**Calculated values of bulk modulus and band gap for crystals that contain germanium**

Using r2SCAN+D3(BJ) in VASP 6.6.1, we calculate the bulk modulus and band gap for each of 14 crystals that contain germanium. The table shows the values.

| crystal | bulk modulus (GPa) | band gap (eV) |
|---|---|---|
| SiGeBi2Te6 (P31m) | 22.85 | 0.8 |
| GeBiTe3 (P-31m) | 23.02 | 0.5 |
| La2GeBr2 (R-3m) | 24.73 | 0.6 |
| InGeTe3 (P-31m) | 26.07 | 0.8 |
| La2GeCl2 (R-3m) | 27.24 | 0.6 |
| GaInGe2Te6 (P312) | 27.26 | 0.5 |
| GeS2 (P4_2/nmc) | 34.02 | 1.6 |
| SiGe3S8 (I-42m) | 34.78 | 1.5 |
| SiGeS4 (I4_1/a) | 35.42 | 1.5 |
| RbKGeF6 (P3m1) | 36.05 | 7.1 |
| Si3GeS8 (I-42m) | 36.41 | 1.6 |
| MgGeAs2 (I-42d) | 62.95 | 1.3 |
| Si4GeSnC2 (I-4) | 126.10 | 0.4 |
| Si2GeC (I-42d) | 140.29 | 0.7 |

Si2GeC has the highest bulk modulus in the table, 140.29 GPa, and SiGeBi2Te6 has the lowest bulk modulus, 22.85 GPa. In this table, band gap and bulk modulus show no clear relation.